# Summary of maximum zone-centre phonon frequency without LO shift, Young's modulus and minimum optical phonon frequency across crystals of space group Cm

For 14 crystals of space group Cm, the table lists maximum zone-centre phonon frequency without LO shift, Young's modulus and minimum optical phonon frequency. These are calculated values, obtained with PET-OMat-S in UPET. The mean atomic mass follows from the formula alone and needs no calculation of this kind.

```
crystal      max. phonon at Γ, no LO shift (cm⁻¹)  mean atomic mass (u)  Young's modulus (GPa)  min. optical phonon at Γ (cm⁻¹)
Si4Ge3SnC2                                  705.7                    47                  140.8                               60
Ti2NiSe2S2                                  347.7                    54                  114.9                              103
Co5Pt3Si8                                   427.0                    69                  206.7                               40
GaMo4Se4S4                                  435.8                    69                  116.2                               87
Co2NiRu                                     255.0                    69                  257.1                              125
Ta2MoSi5Ge                                  369.7                    75                  312.6                              113
TaNb2P3                                     405.7                    77                  277.6                              116
InB4Sb5                                     549.7                    77                  123.2                               43
VW4Si7Ge3                                   397.7                    80                  340.0                               96
Al4InSb5                                    305.9                    83                   63.6                               43
Cd6TeSe2S3                                  268.1                    88                   42.4                               31
AlIn4AuAs5P                                 324.1                    91                   51.3                               38
Co3Rh2Ir                                    258.8                    96                  250.4                               99
Hg2SeS                                      236.9                   128                   39.5                               22
```

- The Young's modulus is highest for VW4Si7Ge3, at 340.0 GPa, and lowest for Hg2SeS, at 39.5 GPa.
- On the whole, crystals with a higher Young's modulus also have a higher minimum optical phonon frequency, though not without exceptions.
- Co5Pt3Si8 goes against this: its Young's modulus is higher than that of Ti2NiSe2S2 (206.7 GPa against 114.9 GPa), yet its minimum optical phonon frequency is lower (40 cm⁻¹ against 103 cm⁻¹).
- The 3 crystals that contain germanium have a mean Young's modulus of 264.5 GPa, compared with 140.3 GPa for the rest.